Each row gives the calculated minimum direct gap, electron affinity and ionisation energy for one of 12 films with (100) faces. The calculations used r2SCAN, run in GPAW. Relaxation of the structures was done separately, with PBEsol, before the present calculations.

```json
[
  {"crystal": "Ba5P4(100)", "crystal structure": "Pnma", "film": "8.3 Å", "minimum direct gap (eV)": 0.81, "electron affinity (eV)": 1.288, "ionisation energy (eV)": 2.10},
  {"crystal": "Pb2SeS(100)", "crystal structure": "Pmn2_1", "film": "8.6 Å", "minimum direct gap (eV)": 1.36, "electron affinity (eV)": 3.404, "ionisation energy (eV)": 4.67},
  {"crystal": "SiGe3(100)", "crystal structure": "P-4m2", "film": "13.9 Å, H-capped", "minimum direct gap (eV)": 1.08, "electron affinity (eV)": 3.439, "ionisation energy (eV)": 4.51},
  {"crystal": "GaIn2P3(100)", "crystal structure": "I-4m2", "film": "4.0 Å", "minimum direct gap (eV)": 1.81, "electron affinity (eV)": 3.732, "ionisation energy (eV)": 5.55},
  {"crystal": "Ga2InP3(100)", "crystal structure": "Imm2", "film": "7.9 Å", "minimum direct gap (eV)": 1.68, "electron affinity (eV)": 4.021, "ionisation energy (eV)": 5.57},
  {"crystal": "Ga4InAs5(100)", "crystal structure": "I-4", "film": "9.1 Å", "minimum direct gap (eV)": 1.09, "electron affinity (eV)": 4.133, "ionisation energy (eV)": 5.17},
  {"crystal": "Al2GaP2N(100)", "crystal structure": "Imm2", "film": "9.0 Å", "minimum direct gap (eV)": 1.20, "electron affinity (eV)": 4.244, "ionisation energy (eV)": 5.44},
  {"crystal": "GaIn2As3(100)", "crystal structure": "I-4m2", "film": "6.3 Å", "minimum direct gap (eV)": 1.04, "electron affinity (eV)": 4.592, "ionisation energy (eV)": 5.08},
  {"crystal": "AlGa2AsP2(100)", "crystal structure": "I-4m2", "film": "5.9 Å", "minimum direct gap (eV)": 0.93, "electron affinity (eV)": 5.018, "ionisation energy (eV)": 5.53},
  {"crystal": "AlGa2P3(100)", "crystal structure": "I-4m2", "film": "5.8 Å", "minimum direct gap (eV)": 0.91, "electron affinity (eV)": 5.081, "ionisation energy (eV)": 5.76},
  {"crystal": "Al5As4P(100)", "crystal structure": "Imm2", "film": "6.0 Å", "minimum direct gap (eV)": 0.78, "electron affinity (eV)": 5.100, "ionisation energy (eV)": 5.61},
  {"crystal": "AlGaS3(100)", "crystal structure": "C2/m", "film": "7.6 Å", "minimum direct gap (eV)": 1.27, "electron affinity (eV)": 5.359, "ionisation energy (eV)": 6.53}
]
```

The electron affinity and the ionisation energy broadly increase together across the table. GaIn2As3(100) and GaIn2P3(100) depart from this. GaIn2As3(100) has the larger electron affinity (4.592 eV against 3.732 eV), yet its ionisation energy is lower (5.08 eV against 5.55 eV).